### Crystals of space group P6_222: volume per atom and lattice parameter c

For 8 crystals of space group P6_222, the table gives the volume per atom and lattice parameter c that VASP yields at the optB86b-vdW level.

| crystal | volume per atom (Å³) | c (Å) |
|---|---|---|
| SnO2 | 22.7 | 6.65 |
| ZnS | 17.9 | 8.69 |
| GeO2 | 17.0 | 6.01 |
| MoSi2 | 13.5 | 6.60 |
| CrSi2 | 11.8 | 6.35 |
| MoGe2 | 15.4 | 6.81 |
| SiO2 | 13.9 | 5.57 |
| TiO2 | 19.9 | 6.31 |

The volume per atom reaches its maximum for SnO2 (22.7 Å³) and its minimum for CrSi2 (11.8 Å³). Across the table, the volume per atom gives no clear guide to the lattice parameter c.

In SiO2 13.9 Å³, GeO2 17.0 Å³, SnO2 22.7 Å³, each step down the group raises the volume per atom. Averaged over the 3 crystals that contain silicon, the volume per atom comes to 13.1 Å³, against 18.6 Å³ for the rest.